The table lists the band gap, ionisation energy and electron affinity of 7 films with (10-10) faces, calculated with optB88-vdW in CP2K 2026.2. Geometries were taken from a preceding PBEsol relaxation.

| crystal | crystal structure | film | band gap (eV) | ionisation energy (eV) | electron affinity (eV) |
|---|---|---|---|---|---|
| ScGaN2(10-10) | R-3m | 5.4 Å | 0.93 | 3.9 | 2.9 |
| Al3GaB2N6(10-10) | – | 9 Å, B at the surface | 3.35 | 6.5 | 3.1 |
| SiGe(10-10) | wurtzite | 10.2 Å, H-capped | 1.00 | 4.7 | 3.7 |
| GaAs(10-10) | wurtzite | 3.5 Å | 1.64 | 5.4 | 3.7 |
| Cd3Se2S(10-10) | P-3m1 | 6.8 Å | 0.41 | 4.4 | 4.0 |
| Al3GaIn2N6(10-10) | – | 9 Å, In at the surface | 1.19 | 5.4 | 4.2 |
| AlInO3(10-10) | P6_3/mmc | 5.6 Å | 1.55 | 6.3 | 4.8 |

The data show a general trend of band gap rising with ionisation energy. Cd3Se2S(10-10) deviates from this trend: its ionisation energy (4.4 eV) exceeds that of ScGaN2(10-10) (3.9 eV), yet its band gap (0.41 eV) is smaller than that of ScGaN2(10-10) (0.93 eV).

The ionisation energy of Al3GaB2N6(10-10), 6.5 eV, is the maximum of the set. The minimum, 3.9 eV, belongs to ScGaN2(10-10). The 3 crystals that contain aluminium have a mean ionisation energy of 6.1 eV, against 4.6 eV for the remainder.